Below are the maximum atomic spin moment and work function for 10 films with (100) faces. All values are my own calculations, done with PBE in Quantum ESPRESSO. I did not relax the structures with the method used for these numbers. They were relaxed with PBEsol first.

\begin{tabular}{lrrrr}
\hline
crystal & crystal structure & film & max. spin moment of an atom (μB) & work function (eV) \\
\hline
Cr3SbP2(100) & – & 8 Å, Sb at the surface & 0.42 & 4.4 \\
NbVO4(100) & I-4m2 & 7.7 Å & 1.36 & 4.4 \\
CrO2(100) & – & 9 Å, O at the surface & 1.75 & 6.0 \\
InCo2Au(100) & – & 7 Å, Co at the surface & 1.77 & 4.5 \\
Co3Cu(100) & I4/mmm & 7.0 Å & 1.87 & 4.7 \\
Cr2SeO3(100) & – & 9 Å, Se at the surface & 1.88 & 5.4 \\
NaMnP(100) & P4/nmm & 5.6 Å & 2.59 & 3.2 \\
FeNi3Pt(100) & – & 7 Å, Pt at the surface & 2.70 & 5.1 \\
Fe2Ni3(100) & – & 7 Å, Fe at the surface & 2.87 & 4.3 \\
FeCoPt(100) & Imm2 & 6.6 Å & 2.99 & 4.5 \\
\hline
\end{tabular}

FeCoPt(100) has the largest maximum atomic spin moment in the table, 2.99 μB, and Cr3SbP2(100) has the smallest maximum atomic spin moment, 0.42 μB. The work function and the maximum atomic spin moment do not appear to be related in any clear way here.